Computed values for crystals that contain nitrogen: minimum direct gap, volume per atom and formation energy

Using RPBE as implemented in VASP 6.6.1, the minimum direct gap, volume per atom and formation energy were computed for 16 crystals that contain nitrogen. The table summarizes these values. The mean atomic mass needs no calculation, since it is determined by the formula of each crystal.

```
crystal	structure	minimum direct gap (eV)	volume per atom (Å³)	mean atomic mass (u)	formation energy (eV/atom)
AlBN2	P3m1	4.8	8.49	16.45	-0.7800
Ti2N2O	Cmc2_1	2.1	17.08	27.95	-1.7233
ZrSi2N4	I-42d	3.1	10.92	29.06	-0.9464
ScAlN2	Pmmn	1.0	10.26	24.99	-1.3044
Ge2N2O	Cmc2_1	2.4	14.88	37.85	-0.3436
YScN2	P4/mmm	0.2	13.53	40.47	-1.5739
Sc5GaN6	P2/m	0.4	11.54	31.55	-1.3882
ScAlN2	P4/mmm	0.8	10.40	24.99	-1.2117
Sc3In2N5	I4/mmm	0.5	12.44	43.45	-0.8283
ScInN2	Pmmn	1.7	12.58	46.95	-0.6041
YScAl2N4	R3m	1.3	10.99	30.48	-1.1601
Al5InN6	P31m	2.9	11.60	27.81	-0.9911
LuScN2	P4/mmm	0.2	12.81	61.98	-1.6931
AlBN2	Cm	4.4	8.37	16.45	-0.8154
Sc5AlN6	P2/m	0.3	11.30	27.98	-1.5590
Sc5InN6	P2/m	0.6	12.06	35.30	-1.3439
```

As a rule, though not without exceptions, the crystals whose mean atomic mass is higher are also those whose volume per atom is larger. The comparison of Sc3In2N5 with Ti2N2O runs against this pattern. Although Sc3In2N5 has a higher mean atomic mass (43.45 u versus 27.95 u), its volume per atom of 12.44 Å³ is smaller than that of Ti2N2O (17.08 Å³). Another case that runs against the tendency involves ZrSi2N4 and Al5InN6. The mean atomic mass is higher for ZrSi2N4, at 29.06 u, than for Al5InN6, at 27.81 u, whereas the volume per atom is smaller for ZrSi2N4 (10.92 Å³) than for Al5InN6 (11.60 Å³). The crystals Ti2N2O and Sc5AlN6 have nearly the same mean atomic mass (27.95 u and 27.98 u), but clearly different values of volume per atom (17.08 Å³ and 11.30 Å³).